The table below lists the change in volume per atom and distance to the site's neighbours of 15 germanium-doped crystals that contain phosphorus. All values were calculated with MACE-MPA-0 in MACE.

| crystal | crystal structure | defect | change in volume (%) | mean distance to neighbours (Å) |
|---|---|---|---|---|
| GaInAsP | R3m | Ge-doped, cell of 28 atoms | -1.59 | 2.45 |
| In5Sb4P | R3m | Ge-doped, cell of 30 atoms | -1.26 | 2.65 |
| Pd5SnP | P4/mmm | Ge-doped, cell of 28 atoms | -1.10 | 2.83 |
| Al5As3P2 | I-4m2 | Ge-doped, cell of 30 atoms | -0.54 | 2.48 |
| TlSbPF | R3m | Ge-doped, cell of 28 atoms | -0.54 | 2.44 |
| Al5As4P | R3m | Ge-doped, cell of 30 atoms | -0.53 | 2.48 |
| Al3As2P | P3m1 | Ge-doped, cell of 24 atoms | -0.50 | 2.46 |
| In2SbP | R3m | Ge-doped, cell of 28 atoms | -0.20 | 2.71 |
| Cu4SnP10 | R3m | Ge-doped, cell of 30 atoms | 0.13 | 2.39 |
| AlGaAsP | I2_12_12_1 | Ge-doped, cell of 32 atoms | 0.34 | 2.46 |
| ZnSiAsP | Cc | Ge-doped, cell of 32 atoms | 0.58 | 2.40 |
| NaSnP | Cmc2_1 | Ge-doped, +1% biaxial strain in the (10-10) plane, cell of 24 atoms | 0.81 | 2.87 |
| Al5InP6 | C222 | Ge-doped, cell of 24 atoms | 1.07 | 2.49 |
| CaZn2P2 | P-3m1 | Ge-doped, cell of 30 atoms | 1.27 | 2.52 |
| Al2BAsP2 | I-4m2 | Ge-doped, cell of 30 atoms | 3.44 | 2.48 |

At 3.44 %, Ge-doped Al2BAsP2 tops the table in change in volume per atom, while Ge-doped GaInAsP sits at the bottom with -1.59 %. If you sort the entries by change in volume per atom, the distance to the site's neighbours does not follow any clear pattern.